**Bulk modulus, density and lattice parameter a of selected crystals of space group Cmmm that contain nitrogen**

Using SevenNet-0 within SevenNet, we calculated the bulk modulus, density and lattice parameter a of 14 crystals of space group Cmmm that contain nitrogen. The results are collected in the table.

| crystal | bulk modulus (GPa) | density (g/cm³) | a (Å) |
|---|---|---|---|
| ZrHf3N4 | 275 | 11.963 | 6.46 |
| Hf2TiNbN4 | 289 | 10.324 | 6.36 |
| Zr3HfN4 | 267 | 8.680 | 6.52 |
| Nb5MoN6 | 307 | 8.120 | 4.38 |
| Nb4CN3 | 282 | 7.901 | 6.33 |
| YIn7N8 | 155 | 7.860 | 6.70 |
| Sc4GaInBi2N8 | 184 | 7.246 | 6.65 |
| ScAlIn2N4 | 191 | 6.350 | 6.41 |
| Sc2GaInN4 | 204 | 5.946 | 6.38 |
| La2Sc4GaInN8 | 184 | 5.910 | 6.78 |
| YSc2InN4 | 179 | 5.695 | 6.55 |
| Ti6CN5 | 277 | 5.278 | 4.26 |
| YSc7N8 | 196 | 4.484 | 6.46 |
| YAl7N8 | 270 | 4.366 | 5.93 |

With some exceptions, the crystals with a higher bulk modulus show a smaller lattice parameter a. A counterexample is given by Zr3HfN4 and ScAlIn2N4. With a bulk modulus of 267 GPa, Zr3HfN4 exceeds ScAlIn2N4 (191 GPa) in this respect, but its lattice parameter a, 6.52 Å, is larger than the 6.41 Å found for ScAlIn2N4. Separating the 6 crystals that contain indium from the rest gives mean bulk modulus values of 183 GPa and 270 GPa, respectively. The bulk modulus of Nb4CN3 (282 GPa) is close to that of Ti6CN5 (277 GPa), whereas their lattice parameter a values, 6.33 Å and 4.26 Å, are distinctly different. Of all entries, Nb5MoN6 shows the highest bulk modulus, 307 GPa, whereas the bulk modulus of YIn7N8, 155 GPa, is the lowest.